Calculated values, SevenNet-0+D3(BJ) in SevenNet: elastic constant C11, mean nearest-neighbour distance and minimum optical phonon frequency for 11 crystals of space group P4/mmm, one row per crystal.

```
crystal    C11 (GPa)  mean nearest-neighbour distance (Å)  min. optical phonon at Γ (cm⁻¹)
K2CaH2Br2       41.2                               2.7200                             36.4
KLaSn2O6       252.9                               2.1934                             34.2
Ba2HfPbO6      258.7                               2.2780                             73.8
NaSn2BiO6      282.1                               2.1800                           -145.1
LiSn2BiO6      289.8                               2.1760                           -253.0
KLaZr2O6       292.6                               2.2390                            -76.9
NaHf2BiO6      308.2                               2.1980                           -161.9
Sr2TaInO6      315.6                               2.1551                            -93.9
LiTi2BiO6      324.5                               2.0762                           -262.5
YScN2          330.6                               2.3499                            190.2
SrCaHf2O6      352.9                               2.2147                           -126.6
```

As a rough rule, a higher minimum optical phonon frequency comes with a larger mean nearest-neighbour distance in these crystals. Sr2TaInO6 and NaHf2BiO6 do not fit the trend: minimum optical phonon frequency -93.9 cm⁻¹ against -161.9 cm⁻¹, yet mean nearest-neighbour distance 2.1551 Å against 2.1980 Å, so the mean nearest-neighbour distance of Sr2TaInO6 is smaller. The same kind of break shows up for KLaSn2O6 and SrCaHf2O6. With 34.2 cm⁻¹, KLaSn2O6 has a higher minimum optical phonon frequency than SrCaHf2O6 with -126.6 cm⁻¹, but KLaSn2O6 ends up with the smaller mean nearest-neighbour distance, 2.1934 Å versus 2.2147 Å. Averaged over the 4 crystals that contain bismuth, the minimum optical phonon frequency is -205.6 cm⁻¹. For the rest it is 5.3 cm⁻¹.

In the phonon table below, a negative frequency stands for an imaginary one. I read any such entry as a sign that the structure is not stable in this form.